**Point defects in crystals that contain arsenic: maximum shift of a host atom and maximum gap near the Fermi level**

For each of 9 point defects in crystals that contain arsenic, the table gives the maximum shift of a host atom and maximum gap near the Fermi level as calculated with r2SCAN in GPAW.

| crystal | crystal structure | defect | max. shift of a host atom (Å) | max. gap near the Fermi level (eV) |
|---|---|---|---|---|
| GaAlAs2 | Cm | Al vacancy (site 2 of 3), cell of 23 atoms | 0.10 | 1.01 |
| AlGa7As8 | Pm | As-on-Ga antisite (site 5 of 5), cell of 32 atoms | 0.16 | 0.45 |
| Al5GaAs6 | Pmm2 | Al vacancy (site 3 of 3), cell of 23 atoms | 0.74 | 1.61 |
| GaB2As3 | Imm2 | As-on-Ga antisite, cell of 30 atoms | 0.20 | 0.27 |
| AlGa2As3 | Cmc2_1 | Ga vacancy (site 1 of 2), cell of 23 atoms | 0.18 | 1.08 |
| AlAs | wurtzite | As-on-Al antisite, cell of 36 atoms | 0.14 | 0.92 |
| CdAs2 | I4_122 | Cd interstitial, cell of 25 atoms | 0.31 | 0.27 |
| Al3SbAs2 | P3m1 | Al interstitial, cell of 25 atoms | 0.16 | 0.37 |
| AlGa5As6 | Pm | Ga vacancy (site 1 of 5), cell of 23 atoms | 0.18 | 0.95 |

The largest maximum shift of a host atom in the table belongs to the Al vacancy in Al5GaAs6, at 0.74 Å, and the smallest to the Al vacancy in GaAlAs2, at 0.10 Å. Judged from this table, maximum gap near the Fermi level and maximum shift of a host atom are not related in any obvious manner.